The mean nearest-neighbour distance and surface energy of films with (0001) faces

For 12 films with (0001) faces, the table shows the mean nearest-neighbour distance and surface energy. These were obtained from EAM calculations in LAMMPS.

| crystal | crystal structure | film | mean nearest-neighbour distance (Å) | surface energy (J/m²) |
|---|---|---|---|---|
| ReW3(0001) | R-3m | 5.4 Å | 2.63 | 3.05 |
| Ru(0001) | hcp | 8.6 Å | 2.66 | 3.03 |
| WMo2(0001) | CdI2 type | 8.2 Å | 2.67 | 2.89 |
| W2Mo5(0001) | R-3m | 6.3 Å | 2.67 | 2.73 |
| TiTa2(0001) | P-3m1 | 11.3 Å | 2.75 | 2.35 |
| Co3W(0001) | P6_3/mmc | 8.2 Å | 2.47 | 1.80 |
| Fe2Ni9Pt(0001) | P-3m1 | 18.6 Å | 2.48 | 1.71 |
| Cu9Au2Pt(0001) | P-3m1 | 6.4 Å | 2.58 | 1.33 |
| Cu(0001) | P6_3/mmc | 18.7 Å | 2.54 | 1.22 |
| CuAu2(0001) | P-3m1 | 13.3 Å | 2.62 | 1.19 |
| Au(0001) | hcp | 7.3 Å | 2.81 | 0.79 |
| MgAl2(0001) | CdI2 type | 7.2 Å | 2.92 | 0.62 |

At the top of the range in mean nearest-neighbour distance stands MgAl2(0001), with 2.92 Å. At the bottom stands Co3W(0001), with 2.47 Å. The data give no clear trend between the surface energy and the mean nearest-neighbour distance.